# Mean nearest-neighbour distance and minimum direct gap for crystals of four elements

Using PBEsol as implemented in VASP, the mean nearest-neighbour distance and minimum direct gap were calculated for 10 crystals of four elements. The results are shown below. No calculation is needed for the mean atomic mass, which is determined by the formula alone.

| crystal | mean nearest-neighbour distance (Å) | mean atomic mass (u) | minimum direct gap (eV) |
|---|---|---|---|
| Sn2PbTe2Se (P3m1) | 3.062 | 129.80 | 0.18 |
| Cd5HgSe3S3 (Cm) | 2.558 | 91.31 | 0.42 |
| Al2GaIn2Sb5 (C2) | 2.690 | 96.21 | 0.43 |
| BaHf2PbS6 (P4/mmm) | 2.658 | 89.39 | 0.81 |
| Ag2SnBr4Cl2 (I4/mmm) | 2.695 | 80.55 | 0.94 |
| Zr2HfSnS8 (I-4) | 2.480 | 61.34 | 1.07 |
| BaCaSn2O6 (Pmm2) | 2.152 | 51.08 | 1.16 |
| LaCdPO (R-3m) | 2.439 | 74.57 | 1.37 |
| Na2LiN3O6 (Imm2) | 1.540 | 15.91 | 2.26 |
| VBe2BO6 (R3) | 1.509 | 17.58 | 3.03 |

- Here the minimum direct gap and the mean atomic mass tend to move in opposite directions.
- Check Al2GaIn2Sb5 and Cd5HgSe3S3 for yourself. Al2GaIn2Sb5 has the larger minimum direct gap (0.43 eV, against 0.42 eV for Cd5HgSe3S3), yet its mean atomic mass (96.21 u) is higher than that of Cd5HgSe3S3 (91.31 u).
- A mean minimum direct gap of 1.95 eV is found for the 4 crystals that contain oxygen, and one of 0.64 eV for the rest.
- The largest minimum direct gap in the table is that of VBe2BO6, at 3.03 eV. At the other end stands Sn2PbTe2Se, with 0.18 eV.